For 9 crystals that contain zinc we calculated the maximum zone-centre phonon frequency without LO shift, minimum optical phonon frequency and density with PBEsol, using GPAW, and the results are collected in the table below. The column of mean atomic masses is derived from the formulas, not from the calculations.

| crystal | structure | max. phonon at Γ, no LO shift (cm⁻¹) | min. optical phonon at Γ (cm⁻¹) | density (g/cm³) | mean atomic mass (u) |
|---|---|---|---|---|---|
| ZnSiBi2 | P4/mmm | 129.7 | 37.4 | 9.19 | 127.9 |
| ZnCd | WC type | 156.2 | 62.6 | 8.43 | 88.9 |
| Zn2HgTe2Se | I-4m2 | 191.8 | 27.8 | 6.59 | 110.9 |
| ZnPbAsP | P3m1 | 285.4 | 34.3 | 6.38 | 94.6 |
| Ba2ZnN2 | I4/mmm | 644.7 | 79.2 | 5.56 | 73.6 |
| ZnCdAsI | R3m | 256.4 | 35.9 | 5.22 | 94.9 |
| Mg4ZnCdAs4 | Pm | 296.4 | 39.1 | 4.64 | 57.5 |
| NaZnAs | P4/nmm | 227.3 | 51.1 | 4.54 | 54.4 |
| LiZnP | half-Heusler | 384.5 | 236.4 | 3.73 | 34.4 |

The mean atomic mass and the density broadly rise together: a higher mean atomic mass usually comes with a higher density. ZnCdAsI and ZnCd run against this tendency. Although the mean atomic mass of ZnCdAsI is higher, 94.9 u as against 88.9 u, its density (5.22 g/cm³) is lower than that of ZnCd (8.43 g/cm³).

ZnCdAsI has heavier atoms than ZnCd, yet it is less dense. The reason is the volume per atom, 30.2 Å³ for ZnCdAsI against 17.5 Å³ for ZnCd, because density is the mean atomic mass divided by that volume. The highest density in the table belongs to ZnSiBi2, at 9.19 g/cm³, while LiZnP has the lowest, at 3.73 g/cm³.